**Computed formation energy, lattice parameter b and band gap on the k-point mesh for a set of crystals of space group Pmmn that contain fluorine**

We start with 7 crystals of space group Pmmn that contain fluorine. Their formation energy, lattice parameter b and band gap on the k-point mesh were calculated with PBE+U in VASP 6.6.1, and the table shows the results. Gaps under 0.1 eV are given as zero.

```
crystal,formation energy (eV/atom),b (Å),gap on the k-point mesh (eV)
KVF4,-3.218,7.77,2.38
RbKCo2F8,-2.566,7.76,2.26
CsRbCr2F8,-3.104,7.74,3.32
CsRbVF7,-2.980,6.11,2.44
EuAlClF4,-3.683,5.91,2.79
CsVF4,-3.228,7.96,2.36
Rb2VF7,-2.972,5.98,2.46
```

CsVF4 stands out with the largest lattice parameter b in the table (7.96 Å), while the smallest lattice parameter b belongs to EuAlClF4 (5.91 Å). The lattice parameter b runs against the band gap on the k-point mesh here. In most pairs of crystals, the one with the larger band gap on the k-point mesh has the smaller lattice parameter b. CsRbCr2F8 and Rb2VF7 are an example that does not fit. Although the band gap on the k-point mesh of CsRbCr2F8 is larger (3.32 eV, versus 2.46 eV for Rb2VF7), its lattice parameter b is larger (7.74 Å, versus 5.98 Å).